## Maximum gap near the Fermi level and outward shift of the neighbours in point defects in crystals that contain tellurium

The table below lists the maximum gap near the Fermi level and outward shift of the neighbours of 14 point defects in crystals that contain tellurium, all calculated with r2SCAN+rVV10 in the unnamed code.

```
crystal	crystal structure	defect	max. gap near the Fermi level (eV)	mean outward shift of neighbours (Å)
Tl2HgSiTe4	I-42m	Si vacancy, cell of 31 atoms	0.61	0.547
GeSnTeSe	Pm	Se-on-Ge antisite (next to 1 Se and 2 Te), cell of 32 atoms	0.22	0.340
CoMoTeO6	–	Co vacancy, sheet, cell of 35 atoms	0.37	0.127
Ge4SnTe4Se	R3m	Sn-on-Ge antisite (site 1 of 4), cell of 30 atoms	0.62	0.083
WMoTe2Se2	P3m1	Te-on-Se antisite (site 1 of 4), cell of 48 atoms	0.35	0.063
Mo4Te4Se3S	P3m1	Te-on-Se antisite (site 2 of 3), cell of 48 atoms	0.24	0.061
MgMnTeO6	P312	O vacancy, cell of 26 atoms	1.13	0.053
WMo3Te7Se	P3m1	W-on-Mo antisite (site 3 of 3), cell of 36 atoms	0.48	-0.004
LaBiTeO2	I4mm	Bi-on-La antisite, cell of 25 atoms	1.21	-0.047
MoTe2	R3m	Te vacancy (site 1 of 2), cell of 35 atoms	0.60	-0.067
GeBi2Te4	R3m	Te vacancy (next to 3 Bi and 3 Ge), cell of 27 atoms	0.27	-0.089
WMo3Te7S	Cm	Te vacancy (site 1 of 7), cell of 23 atoms	0.26	-0.089
GaInTeSe	–	Se vacancy, sheet, cell of 35 atoms	0.49	-0.113
Ge4TeSe2S	Pm	Ge-on-Te antisite, cell of 32 atoms	0.35	-0.120
```

The outward shift of the neighbours does not appear to follow the maximum gap near the Fermi level in any clear way for this set of crystals. Although the Si vacancy in Tl2HgSiTe4 and the Te vacancy in MoTe2 share almost the same maximum gap near the Fermi level, 0.61 eV and 0.60 eV, the outward shift of the neighbours of the Si vacancy in Tl2HgSiTe4 is 0.547 Å and that of the Te vacancy in MoTe2 is -0.067 Å.